Maximum atomic spin moments for crystals that contain oxygen

This table collects calculated maximum atomic spin moments for 17 crystals that contain oxygen, obtained with r2SCAN as implemented in VASP. Structural relaxation preceded the calculations and was done with PBE+U. From the formula alone follows the mean atomic mass, so this column is not a calculated result.

```
crystal       structure  max. spin moment of an atom (μB)  mean atomic mass (u)
Mn3Tl2Te6O18        P-1                              4.52                 56.11
MnFe4O7            C2/c                              4.47                 32.53
Ti2MnNiO6            R3                              4.47                 30.54
Li4Fe3NiO8         R-3m                              4.04                 23.87
MnFeCuO4           Cmcm                              3.90                 34.05
V2Fe3O8            Cmce                              3.71                 30.57
K3MnGe2O7          C2/c                              3.64                 33.04
Fe2SO4           P2_1/c                              3.63                 29.68
Fe2AgBiO4        P4/nmm                              3.60                 61.57
Ba3Cr2Si4O14         C2                              2.89                 37.06
Ba2CoRuO6          P3m1                              2.89                 53.07
Li6MnO5            I4mm                              2.80                 14.71
CdCo5O8           F-43m                              2.59                 38.22
CaCr3O7            Pmmn                              2.23                 28.01
NiHg3O4          P6_3mc                              1.78                 90.56
Na4Ti3V2O12         P-3                              1.04                 25.21
SrYNiO4            Pnma                              0.86                 42.75
```

At 4.52 μB, the maximum atomic spin moment of Mn3Tl2Te6O18 is the largest in the table, while SrYNiO4 has the smallest, 0.86 μB. No clear connection between mean atomic mass and maximum atomic spin moment appears in these data. The 6 crystals that contain manganese have a mean maximum atomic spin moment of 3.97 μB, while the others average 2.66 μB.